For this part of the work we calculated the maximum atomic spin moment and degree of spin polarisation near the Fermi level of 10 crystals that contain ruthenium, using r2SCAN as implemented in the unnamed plane-wave code, and the results are collected in the table below. We took the crystal structures as relaxed earlier with PBEsol. The mean atomic mass depends only on the formula, so it is not an outcome of the calculations.

```
crystal             mean atomic mass (u)  max. spin moment of an atom (μB)  degree of spin polarisation (%)
Sr2ZrRuO6 (P4/mmm)                  46.4                             1.124                              100
SrCaRu2O6 (I-42m)                   42.6                             1.111                               98
CrRu3Si4 (R3)                       58.4                             1.812                               65
Co8PdRu (P2/m)                      67.9                             2.034                               54
Cr3RuAs4 (P2/m)                     69.6                             2.820                               41
Co4Ru (C2/m)                        67.4                             1.937                               34
CoRu (Pm)                           80.0                             1.989                               24
Co3Ru4 (R-3m)                       83.0                             1.932                               12
FeNi3PtRu3 (P-4m2)                  91.3                             2.871                               12
Fe2Ni3Ru3 (Pmmm)                    73.9                             2.891                                3
```

Looking across the table, the degree of spin polarisation near the Fermi level and the mean atomic mass mostly move in opposite directions, so that a higher degree of spin polarisation near the Fermi level usually comes with a lower mean atomic mass. The comparison between Co3Ru4 and Fe2Ni3Ru3 runs the other way. Although the degree of spin polarisation near the Fermi level of Co3Ru4 is higher, at 12 % against 3 %, its mean atomic mass is higher, at 83.0 u against 73.9 u. Of all the entries, Sr2ZrRuO6 shows the highest degree of spin polarisation near the Fermi level, namely 100 %, and Fe2Ni3Ru3 the lowest, namely 3 %.